The table below lists the densities of states at the Fermi level of 19 crystals of three elements, calculated with PBE in VASP 6.6.1. The structures used here come from an earlier relaxation with PBEsol. Keep in mind that the mean atomic mass comes straight from the formula, not from the calculations.

| crystal | mean atomic mass (u) | DOS at the Fermi level (states/eV per atom) |
|---|---|---|
| Si2GeC (R3m) | 35 | 0.23 |
| SiGeC (P3m1) | 38 | 0.21 |
| CdCu3O4 (Pm) | 46 | 0.60 |
| LaCo2B2 (I4/mmm) | 56 | 0.45 |
| TiWSi4 (F222) | 57 | 0.32 |
| Fe3Co2Ni2 (Cm) | 58 | 1.05 |
| BeGeAs2 (R3m) | 58 | 0.04 |
| TaCrC2 (R-3m) | 64 | 0.44 |
| ZrWSi4 (F222) | 65 | 0.28 |
| ZrMoP (P-62m) | 73 | 0.44 |
| TaAl2Co (I-4m2) | 73 | 0.61 |
| FePt3B4 (Pm) | 86 | 0.36 |
| BePbAs2 (R3m) | 92 | 0.11 |
| Al2HgSn (Cm) | 93 | 0.43 |
| GePbC (P3m1) | 97 | 0.37 |
| MnCoSb4 (P2/m) | 100 | 0.42 |
| FeCoSb4 (P2/m) | 100 | 0.41 |
| GePb2C (R3m) | 125 | 0.25 |
| Ir3RuSn4 (R3) | 144 | 0.75 |

The density of states at the Fermi level ranges from 0.04 states/eV per atom for BeGeAs2 up to 1.05 states/eV per atom for Fe3Co2Ni2. The density of states at the Fermi level and the mean atomic mass vary largely independently of each other across the table. On average, the density of states at the Fermi level comes to 0.22 states/eV per atom for the 5 crystals that contain germanium and to 0.48 states/eV per atom for the remaining ones.